**A comparison of minimum optical phonon frequency and elastic constant C33 in crystals of space group I-4m2**

The table below lists the minimum optical phonon frequency and elastic constant C33 of 7 crystals of space group I-4m2, calculated with PET-OMat-S in UPET 0.3.1.

```
crystal     min. optical phonon at Γ (cm⁻¹)  C33 (GPa)
Ga2TlSb3                              29.87      53.43
Cd5TeSe4                              30.85      53.80
CaCoNiSn2                             45.35     106.73
Ga5SbAs2P2                            52.35      95.80
SiGe9                                 62.39     100.51
CoPdB2                               102.52     257.01
PdPtGe                               113.64     172.24
```

Crystals with a higher minimum optical phonon frequency tend to have a higher elastic constant C33 as well, although the trend is not without exceptions. One departure from the trend concerns Ga5SbAs2P2 and CaCoNiSn2. With 52.35 cm⁻¹ against 45.35 cm⁻¹, Ga5SbAs2P2 has the higher minimum optical phonon frequency, but its elastic constant C33 (95.80 GPa) is lower than that of CaCoNiSn2 (106.73 GPa). PdPtGe shows the highest minimum optical phonon frequency in the set, 113.64 cm⁻¹, while the lowest minimum optical phonon frequency, 29.87 cm⁻¹, is found for Ga2TlSb3.